Calculated change in volume per atom, distance to the site's neighbours and density of states near the Fermi level of point defects in crystals that contain lithium

Calculations with PBEsol in the unnamed code supply the change in volume per atom, distance to the site's neighbours and density of states near the Fermi level of the 18 point defects in crystals that contain lithium gathered in the following table.

| crystal | crystal structure | defect | change in volume (%) | mean distance to neighbours (Å) | DOS within 0.4 eV of the Fermi level (states/eV per atom) |
|---|---|---|---|---|---|
| Li5TiAs2N | P4/mmm | V-doped, cell of 36 atoms | -1.04 | 1.925 | 0.2 |
| LiOsO3 | R-3c | In-doped, cell of 40 atoms | 2.51 | 2.038 | 0.5 |
| LiMg6MnO8 | P4/mmm | H-doped, cell of 32 atoms | 1.43 | 2.191 | 0.1 |
| LiTi2O4 | Imm2 | Bi-doped, cell of 35 atoms | 7.12 | 2.265 | 0.2 |
| LiFeP | P4/nmm | Pt-doped, cell of 24 atoms | 2.47 | 2.341 | 0.4 |
| LiCo2 | P6_3/mmc | Fe-doped, cell of 36 atoms | 0.19 | 2.351 | 1.0 |
| LiGaAu | half-Heusler | 25% Cu | -1.27 | 2.574 | 0.4 |
| LiMnPd2 | Heusler | Sn-doped, cell of 32 atoms | 2.11 | 2.682 | 0.4 |
| LiCdPt6 | P4/mmm | Ni-doped, cell of 32 atoms | -1.53 | 2.727 | 0.8 |
| LiZn3CdPt3 | P-4m2 | Na-doped, cell of 32 atoms | 1.21 | 2.762 | 0.3 |
| Li4MgHg2Ge | R3m | Al-doped, cell of 32 atoms | -0.28 | 2.797 | 0.2 |
| LiAg2Sn | Heusler | Hf-doped, cell of 32 atoms | 0.46 | 2.802 | 0.3 |
| LiNi2P2 | I4/mmm | Mg-doped, cell of 25 atoms | 0.70 | 2.899 | 0.5 |
| Li4Ag2PbBi | R3m | In-doped, cell of 32 atoms | 2.03 | 2.927 | 0.2 |
| Li7Sn2 | Cmmm | Cd-doped, cell of 36 atoms | 0.42 | 3.054 | 0.2 |
| LiHg3 | P6_3/mmc | Mg-doped, +1.2% biaxial strain in the (0001) plane, cell of 24 atoms | 0.76 | 3.089 | 0.3 |
| LiMg7 | P-6m2 | 25% Zr | 0.52 | 3.130 | 0.5 |
| Ac4LiHgGe2 | R-3m | 6.25% Ba | 0.31 | 3.395 | 0.8 |

Across the table, the change in volume per atom is largest for Bi-doped LiTi2O4 (7.12 %) and smallest for Ni-doped LiCdPt6 (-1.53 %). Judging from this table, the density of states near the Fermi level says little about the change in volume per atom. On average, the change in volume per atom is 3.69 % for the 3 crystals that contain oxygen, against 0.47 % for the rest.